# Table of bulk modulus, band gap and volume per atom for crystals of three elements

The table lists the bulk modulus, band gap and volume per atom of 7 crystals of three elements. All values were calculated with AM05+U in VASP.

| crystal | structure | bulk modulus (GPa) | band gap (eV) | volume per atom (Å³) |
|---|---|---|---|---|
| CaTiO3 | cubic perovskite | 181.07 | 2.2 | 11.6 |
| SrTiO3 | cubic perovskite | 176.74 | 2.2 | 12.1 |
| ScNiSb | half-Heusler | 114.78 | 0.0 | 17.8 |
| LuNiSb | half-Heusler | 106.60 | 0.0 | 19.2 |
| YNiSb | half-Heusler | 100.07 | 0.0 | 20.1 |
| Sr3NiO4 | Pm-3m | 98.99 | 0.8 | 15.4 |
| NbAg3S4 | P-43m | 28.27 | 1.7 | 26.5 |

The lowest bulk modulus belongs to NbAg3S4 (28.27 GPa). The highest belongs to CaTiO3 (181.07 GPa). The bulk modulus and the volume per atom tend to move in opposite directions. A higher bulk modulus usually goes with a smaller volume per atom. LuNiSb and Sr3NiO4 break the pattern. The bulk modulus is 106.60 GPa for LuNiSb and 98.99 GPa for Sr3NiO4. The volume per atom is 19.2 Å³ for LuNiSb and 15.4 Å³ for Sr3NiO4, so that of LuNiSb is larger.